# Refractive index and minimum optical phonon frequency computed for crystals that contain oxygen

Below are the refractive index and minimum optical phonon frequency of 10 crystals that contain oxygen. The calculations used PBE as implemented in VASP 6.6.1.

| crystal | structure | long-wavelength refractive index | min. optical phonon at Γ (cm⁻¹) |
|---|---|---|---|
| KClO3 | R3m | 1.516 | 67.97 |
| RbBrO3 | R3m | 1.639 | 64.34 |
| BaNa2MgP2O8 | P-3 | 1.670 | 78.26 |
| CaHClO | P6_3mc | 1.692 | 55.64 |
| SiGe3O8 | C2/m | 2.054 | 171.06 |
| NaNbO3 | R3m | 2.264 | 90.38 |
| HfTiGe2O8 | Immm | 2.312 | 83.51 |
| La2TiZnO6 | R-3 | 2.365 | -41.67 |
| TaAg2SbO6 | R-3 | 2.422 | 71.41 |
| SnTeO4 | Cmmm | 2.667 | -83.65 |

The refractive index does not follow the minimum optical phonon frequency in any clear way here. SiGe3O8 has the highest minimum optical phonon frequency in the table, 171.06 cm⁻¹, and SnTeO4 has the lowest minimum optical phonon frequency, -83.65 cm⁻¹.

In this table, imaginary frequencies carry a negative sign. Any such value indicates that the structure is not stable in its present form. Keep in mind that such calculations do not show whether a crystal can be made. Some of the crystals listed exist only on paper.